# Band gap, electron affinity and ionisation energy of films that contain silicon

Using GPAW 26.7.0 with local orbitals with PBEsol, we calculated the band gap, electron affinity and ionisation energy for 6 films that contain silicon. The table shows what came out. The crystal structures had been relaxed with r2SCAN before these calculations.

```
crystal,crystal structure,film,band gap (eV),electron affinity (eV),ionisation energy (eV)
SrGaSiH(11-20),P3m1,8.3 Å,0.508,3.443,3.95
Si2Ge2SnC(11-20),P3m1,3.8 Å,0.619,4.253,4.87
SiGeSn2(11-20),P3m1,"8.4 Å, H-capped",0.982,3.432,4.41
SiO2(100),I4_1/amd,7.0 Å,4.472,2.553,7.02
SiGe(10-10),wurtzite,"10.1 Å, H-capped",0.859,3.392,4.25
Si2GeSnC2(11-20),P3m1,3.5 Å,0.904,4.081,4.99
```

Of the crystals in the table, SiO2(100) has the largest band gap, at 4.472 eV, and SrGaSiH(11-20) has the smallest band gap, at 0.508 eV. On the whole, the ionisation energy goes up with the band gap: where the band gap is larger, the ionisation energy tends to be higher too. Not every pair fits. SiGeSn2(11-20) has a band gap of 0.982 eV and Si2Ge2SnC(11-20) one of 0.619 eV, so the band gap of SiGeSn2(11-20) is larger, but the ionisation energy of SiGeSn2(11-20) is lower: 4.41 eV, compared with 4.87 eV for Si2Ge2SnC(11-20).